Calculated density and lattice parameter a for crystals of space group F-43m that contain tungsten

We report the density and lattice parameter a of 8 crystals of space group F-43m that contain tungsten. All values were computed with EAM in LAMMPS.

```json
[
  {"crystal": "AlCuWMo", "density (g/cm³)": 9.8, "a (Å)": 6.313},
  {"crystal": "TiCu4W", "density (g/cm³)": 10.2, "a (Å)": 6.822},
  {"crystal": "TiNiCuW", "density (g/cm³)": 10.4, "a (Å)": 6.084},
  {"crystal": "TaNiWMo", "density (g/cm³)": 14.1, "a (Å)": 6.256},
  {"crystal": "AlNiWMo", "density (g/cm³)": 9.8, "a (Å)": 6.276},
  {"crystal": "TaAlWMo", "density (g/cm³)": 12.0, "a (Å)": 6.470},
  {"crystal": "TiNiWMo", "density (g/cm³)": 10.5, "a (Å)": 6.254},
  {"crystal": "TaCoW2", "density (g/cm³)": 16.2, "a (Å)": 6.287}
]
```

We separate the 3 crystals that contain tantalum from the rest. Their mean density is 14.1 g/cm³, against 10.1 g/cm³ for the others. The density and the lattice parameter a show no clear relation in this table.